### Density of states near the Fermi level and Fermi velocity of crystals of space group P-6m2 that contain nitrogen

For 8 crystals of space group P-6m2 that contain nitrogen, the density of states near the Fermi level and Fermi velocity were calculated at the TPSS level using VASP 6.6.1. The results are collected in the following table. The geometries used here come from an earlier relaxation with PBE. The mean atomic mass is not a result of the calculations. It follows directly from the chemical formula.

| crystal | mean atomic mass (u) | DOS within 0.2 eV of the Fermi level (states/eV per atom) | mean Fermi velocity (×10⁵ m/s) |
|---|---|---|---|
| TiMoN2 | 43 | 0.310 | 2.19 |
| HfTaN2 | 97 | 0.329 | 4.89 |
| HfNbN2 | 75 | 0.345 | 4.55 |
| TaWN2 | 98 | 0.417 | 5.55 |
| HfVN2 | 64 | 0.469 | 3.14 |
| TaMoN2 | 76 | 0.472 | 4.62 |
| RuMoN2 | 56 | 0.835 | 3.20 |
| TaRuN2 | 78 | 0.959 | 2.50 |

The mean atomic mass and the Fermi velocity tend to rise together: where the mean atomic mass is higher, the Fermi velocity is usually higher too. Compare TaRuN2 and HfNbN2: the mean atomic mass is 78 u for TaRuN2 and 75 u for HfNbN2, so TaRuN2 has the higher mean atomic mass. Its Fermi velocity, however, is lower: 2.50 ×10⁵ m/s against 4.55 ×10⁵ m/s. The Fermi velocity is highest for TaWN2 and lowest for TiMoN2, at 5.55 ×10⁵ m/s and 2.19 ×10⁵ m/s respectively.